This entry records density, formation energy and mean nearest-neighbour distance for 9 crystals of space group I-4m2. None of the values are measured: each comes from a PET-OMat-S calculation in UPET 0.3.1.

```
crystal      density (g/cm³)  formation energy (eV/atom)  mean nearest-neighbour distance (Å)
Ti2Mo2CN               6.802                      −0.623                                2.022
Zn2HgSe2S              5.868                      −0.542                                2.478
CoNi2Pd3Si3            7.359                      −0.141                                2.413
MnNiSb                 7.555                      −0.214                                2.561
Ge5Sn2Pb3              6.325                       0.172                                2.739
CaMnCoP2               4.856                      −0.875                                2.384
In2GeS4                4.581                      −0.348                                2.549
TaAlGa2                9.027                      −0.237                                2.707
MgHg4Se5               6.762                      −0.400                                2.680
```

Formation energy runs from −0.875 eV/atom for CaMnCoP2 up to 0.172 eV/atom for Ge5Sn2Pb3. There is a general tendency in the table for a higher formation energy to go with a larger mean nearest-neighbour distance, although it does not hold for every pair. Compare CoNi2Pd3Si3 and MgHg4Se5. Although CoNi2Pd3Si3 has the higher formation energy (−0.141 eV/atom, with −0.400 eV/atom for MgHg4Se5), its mean nearest-neighbour distance is smaller, at 2.413 Å against 2.680 Å. These results do not establish that each crystal can be made. Some have only ever been proposed on paper.